For 15 crystals that contain sulfur, minimum direct gaps were computed at the PBE+D3(BJ) level with Quantum ESPRESSO, as listed below. The column of mean atomic mass was taken from the formulas, not computed.

```
crystal            minimum direct gap (eV)  mean atomic mass (u)
BeSO4 (I-4)                            7.3                  17.5
NaHS (Pbcm)                            3.2                  18.7
SbSCl (Pnma)                           1.7                  63.1
ZnS (P6_3/mmc)                         1.6                  48.7
ZnSnS3 (R-3)                           1.3                  56.1
Al8Te2Se5S (P3m1)                      1.3                  56.1
SiSn3S8 (C2/m)                         1.2                  53.4
GeS2 (CdI2 type)                       1.2                  45.6
Sn3SeS5 (P3m1)                         1.2                  66.2
Sn3Se2S4 (C2/m)                        1.0                  71.4
Sn3Se4S2 (P-3m1)                       0.8                  81.8
Ga8Te3Se3S2 (Pm)                       0.5                  77.6
GeSnSe2S2 (Pm)                         0.4                  68.9
In4Se3S (R3m)                          0.3                  91.0
Sb4Te3S3 (Cm)                          0.2                  96.6
```

As a rule, the entries with larger minimum direct gaps show lower mean atomic masses. Compare SbSCl with GeS2: minimum direct gap 1.7 eV and 1.2 eV, mean atomic mass 63.1 u and 45.6 u. Here the larger minimum direct gap comes with the higher mean atomic mass. Some of these crystals exist only on paper, and calculations of this kind do not show which of them can be made.